Calculated effective hole mass, volume per atom and effective electron mass of crystals of four elements

Below are the effective hole mass, volume per atom and effective electron mass of 11 crystals of four elements. These were computed, not measured. We used r2SCAN as run in GPAW.

| crystal | structure | hole mass (mₑ) | volume per atom (Å³) | electron mass (mₑ) |
|---|---|---|---|---|
| CsRb6Na5O12 | Pmm2 | 4.5 | 18.9 | 2.054 |
| LaLuSc2O6 | P-3m1 | 2.0 | 14.1 | 0.937 |
| Si2GeCO8 | C2 | 2.5 | 11.7 | 0.603 |
| Li2AlInTe4 | I-4 | 0.5 | 31.8 | 0.527 |
| Cs2CdPbBr6 | P4/mmm | 0.2 | 38.1 | 0.323 |
| NaAgGeS3 | P2_1 | 1.3 | 23.8 | 0.317 |
| ZnCd2Br4F2 | Pmmm | 1.2 | 28.7 | 0.300 |
| Y3Sc2AlN6 | P2/m | 0.4 | 12.5 | 0.280 |
| SiGeSn2O8 | Immm | 1.4 | 10.2 | 0.261 |
| AlInSbP | P3m1 | 0.2 | 27.4 | 0.102 |
| ZnCdHg2Te4 | Pmm2 | 0.1 | 33.4 | 0.040 |

The volume per atom was largest for Cs2CdPbBr6 (38.1 Å³) and smallest for SiGeSn2O8 (10.2 Å³). We saw a tendency in the table. Where the effective hole mass was larger, the volume per atom was mostly smaller. The tendency failed for CsRb6Na5O12 and SiGeSn2O8. CsRb6Na5O12 had a larger effective hole mass (4.5 mₑ against 1.4 mₑ). But its volume per atom of 18.9 Å³ was larger than the 10.2 Å³ of SiGeSn2O8. The same happened with NaAgGeS3 and Y3Sc2AlN6. NaAgGeS3 had a larger effective hole mass (1.3 mₑ for NaAgGeS3, 0.4 mₑ for Y3Sc2AlN6). But its volume per atom was larger, at 23.8 Å³ compared with 12.5 Å³. The 3 crystals that contain cadmium had a mean volume per atom of 33.4 Å³. The others averaged 18.8 Å³.